**Calculated maximum atomic spin moment and gap between filled and empty levels for point defects in crystals that contain oxygen**

I ran PBEsol calculations in Quantum ESPRESSO for 20 point defects in crystals that contain oxygen, and the table gives the resulting maximum atomic spin moment and gap between filled and empty levels.

```
crystal     crystal structure                                          defect  max. spin moment of an atom (μB)  gap between filled and empty levels (eV)
RbKNb2O6                 Amm2                                         8.33% N                             0.517                                      0.56
V2MnO6                   C2/m                O interstitial, cell of 28 atoms                             3.664                                      0.51
Li3CrO4                Pmn2_1             Li-on-Cr antisite, cell of 32 atoms                             0.507                                      0.48
CdSeO3                   Pnma                                         8.33% N                             0.445                                      0.47
ZrTi2Pb3O9               Pmm2                      Ag-doped, cell of 30 atoms                             0.357                                      0.39
KBe2BO3F2                 R32                      Zn-doped, cell of 36 atoms                             0.233                                      0.37
ScGa2InO6                  R3                                         8.33% N                             0.566                                      0.34
Li2NbSbO6                  R3                    Nb vacancy, cell of 39 atoms                             0.570                                      0.20
Mg2TiSiO6                  R3                      Bi-doped, cell of 40 atoms                             0.167                                      0.19
Mg2V2O7                   P-1                                        7.14% As                             0.408                                      0.09
HfGeO4                 Pmn2_1                       V-doped, cell of 24 atoms                             0.733                                      0.05
ScGaO3                    R3c                      Ti-doped, cell of 40 atoms                             0.599                                      0.00
Mg3Zn2O5                 C2/m                      Cu-doped, cell of 30 atoms                             0.601                                      0.00
SrTiO3                 P4/mmm  8.33% N, +1% biaxial strain in the (001) plane                             0.409                                      0.00
Ga3InO6                    R3                                        8.33% Zn                             0.118                                      0.00
LiBO2                   I-42d                                          25% Zn                             0.117                                      0.00
Li2TaNbO6                  R3                      Pd-doped, cell of 40 atoms                             0.654                                      0.00
HfSnO4                   Cmmm                    Hf vacancy, cell of 23 atoms                             0.635                                      0.00
GaInO3                    R32                      Zn-doped, cell of 40 atoms                             0.092                                      0.00
MnHO2                  P2_1/c                                        12.5% Zn                             3.214                                      0.00
```

Across these crystals, knowing the maximum atomic spin moment told little about the gap between filled and empty levels.